## Surface energy and mean nearest-neighbour distance of films that contain tin from calculation

The table below lists the surface energy and mean nearest-neighbour distance of 13 films that contain tin. I calculated all values with MACE-MPA-0 in MACE.

| crystal | crystal structure | film | surface energy (J/m²) | mean nearest-neighbour distance (Å) |
|---|---|---|---|---|
| Ni3Sn(100) | Pmmn | 10.5 Å | 1.5 | 2.5680 |
| ZnSn2O5(001) | Cmcm | 10.4 Å | 1.4 | 2.0033 |
| HfSnO4(001) | P2/c | 7.9 Å | 1.2 | 2.0609 |
| Sr2TiSnO6(100) | I4/m | 11.2 Å | 1.0 | 2.0659 |
| SnSiO4(110) | I4_1/amd | 7.0 Å | 1.0 | 1.7373 |
| SnSO(001) | P2_13 | 8.6 Å | 0.7 | 2.1551 |
| SnPb3O6(11-20) | R-3 | 8.9 Å | 0.6 | 2.1358 |
| SrCaSn(010) | Pnma | 7.7 Å | 0.6 | 3.1883 |
| AuPdSn8(100) | C222 | 9.9 Å | 0.5 | 2.7528 |
| AuSn4(001) | Ccce | 6.6 Å | 0.4 | 2.7745 |
| Sn3Te2Se(10-10) | P-3m1 | 15.1 Å | 0.2 | 2.9568 |
| Sn3Te2(010) | P2_1/m | 4.0 Å | 0.1 | 2.9512 |
| Cs2SnCl6(111) | Fm-3m | 6.2 Å | 0.1 | 2.7392 |

On the whole, the mean nearest-neighbour distance is smaller where the surface energy is higher, though not in every case. The tendency does not hold for SrCaSn(010) and Cs2SnCl6(111). The surface energy of SrCaSn(010) is 0.6 J/m² and that of Cs2SnCl6(111) is 0.1 J/m², but the mean nearest-neighbour distance of SrCaSn(010), 3.1883 Å, is larger than the 2.7392 Å of Cs2SnCl6(111). If I take the 6 crystals that contain oxygen, their surface energies average 1.0 J/m². For the rest of the table the average is 0.5 J/m².